# Calculated values for crystals that contain selenium, mean nearest-neighbour distance, band gap and effective hole mass

The following table gives calculated mean nearest-neighbour distance, band gap and effective hole mass for 9 crystals that contain selenium. The calculations used GFN1-xTB and were carried out in tblite.

\begin{tabular}{lrrrr}
\hline
crystal & structure & mean nearest-neighbour distance (Å) & band gap (eV) & hole mass (mₑ) \\
\hline
Zr3HfSe7S & C2 & 2.587 & 0.5 & 0.538 \\
WMo3Se5S3 & P3m1 & 2.508 & 0.7 & 1.151 \\
WMo3Se8 & Imm2 & 2.559 & 1.1 & 0.982 \\
WMoSe3S & Cm & 2.483 & 1.2 & 0.936 \\
W4Se7S & Pm & 2.494 & 1.3 & 0.792 \\
W2Se3S & Pmn2\_1 & 2.469 & 1.4 & 0.734 \\
W4Se5S3 & Pm & 2.461 & 1.4 & 0.724 \\
W4Se5S3 & Cm & 2.456 & 1.5 & 0.723 \\
W4SeS7 & Cm & 2.424 & 1.7 & 0.676 \\
\hline
\end{tabular}

The table shows an inverse tendency between band gap and mean nearest-neighbour distance. A larger band gap mostly comes with a smaller mean nearest-neighbour distance. A counterexample: WMo3Se8 (band gap 1.1 eV, mean nearest-neighbour distance 2.559 Å) and WMo3Se5S3 (band gap 0.7 eV, mean nearest-neighbour distance 2.508 Å). The band gap of WMo3Se8 is larger, yet its mean nearest-neighbour distance is larger.